The static permittivity, refractive index and bulk modulus of crystals of four elements

For this report I calculated the static permittivity, refractive index and bulk modulus of 10 crystals of four elements with PBEsol, using VASP, and the results are collected in the table.

| crystal | static relative permittivity | long-wavelength refractive index | bulk modulus (GPa) |
|---|---|---|---|
| Sr2VAlO6 (Fm-3m) | 39.00 | 2.51 | 186 |
| LuScSi2O7 (C2) | 9.63 | 1.86 | 160 |
| Ba2ZrPbO6 (I4/m) | 31.22 | 2.30 | 139 |
| MgZnTe2O8 (P2) | 12.21 | 2.13 | 139 |
| Ba2CaMoO6 (Fm-3m) | 40.19 | 2.21 | 123 |
| ScAl2InSe6 (R3) | 22.60 | 3.31 | 73 |
| BeCd2SeS2 (Imm2) | 9.69 | 2.53 | 66 |
| Mg4TeSeS2 (P3m1) | 7.61 | 2.19 | 48 |
| NbCu3SeS3 (R3m) | 7.29 | 2.65 | 44 |
| SiGe2SnO8 (C2) | 5.76 | 1.72 | 14 |

There is a rough trend in the table. The crystals with a higher static permittivity usually also have a higher bulk modulus. An example that breaks the pattern is Ba2CaMoO6 compared with LuScSi2O7. Its static permittivity (40.19) is higher than that of LuScSi2O7 (9.63), and still its bulk modulus (123 GPa) is lower than the 160 GPa of LuScSi2O7. The static permittivity is almost equal for LuScSi2O7 (9.63) and BeCd2SeS2 (9.69). Their bulk modulus, however, differs clearly: 160 GPa for LuScSi2O7 and 66 GPa for BeCd2SeS2.